The table lists the mean nearest-neighbour distance, Fermi velocity and density of states near the Fermi level of 10 crystals of space group Cmmm, calculated with LAK in VASP.

```
crystal,mean nearest-neighbour distance (Å),mean Fermi velocity (×10⁵ m/s),DOS within 0.2 eV of the Fermi level (states/eV per atom)
NbSi,2.609,8.0,0.5
TaW3,2.749,7.0,0.4
NbAl3,2.739,5.7,0.5
ZrSi,2.745,5.0,0.4
TiTaSi2,2.586,4.7,0.5
TiNbSi2,2.589,4.7,0.4
Ta3Ga,2.811,4.4,0.7
NbCo2Mo,2.680,4.2,0.9
TaCo2Mo,2.678,4.1,0.9
TiVSi2,2.528,3.6,0.6
```

Across the table, the Fermi velocity largely falls as the density of states near the Fermi level rises. The trend does not hold for NbSi compared with ZrSi. With a density of states near the Fermi level of 0.5 states/eV per atom against 0.4 states/eV per atom, NbSi still has the higher Fermi velocity, 8.0 ×10⁵ m/s against 5.0 ×10⁵ m/s. The Fermi velocity ranges from 3.6 ×10⁵ m/s for TiVSi2 to 8.0 ×10⁵ m/s for NbSi.